**Crystals with the cubic Laves structure that contain copper: lattice parameter a and density**

I calculated the lattice parameter a and density of 6 crystals with the cubic Laves structure that contain copper with LDA. The program used was SIESTA 5.4.2. The results are collected in the table. The calculations did not produce the mean atomic mass. It was worked out from the formula.

| crystal | a (Å) | mean atomic mass (u) | density (g/cm³) |
|---|---|---|---|
| Cu2Pt | 6.6228 | 107 | 14.7 |
| Cu2Ag | 6.7570 | 78 | 10.1 |
| InCu2 | 6.9726 | 81 | 9.5 |
| Cu2Sn | 7.0744 | 82 | 9.2 |
| MgCu2 | 6.8355 | 50 | 6.3 |
| NaCu2 | 6.9937 | 50 | 5.8 |

Among these crystals, the lattice parameter a is largest for Cu2Sn, with 7.0744 Å. It is smallest for Cu2Pt, with 6.6228 Å. When the lattice parameter a is larger, the density is usually lower. One exception can be seen when InCu2 is compared with MgCu2. InCu2 has the larger lattice parameter a, 6.9726 Å against 6.8355 Å. But its density is higher, 9.5 g/cm³ against 6.3 g/cm³.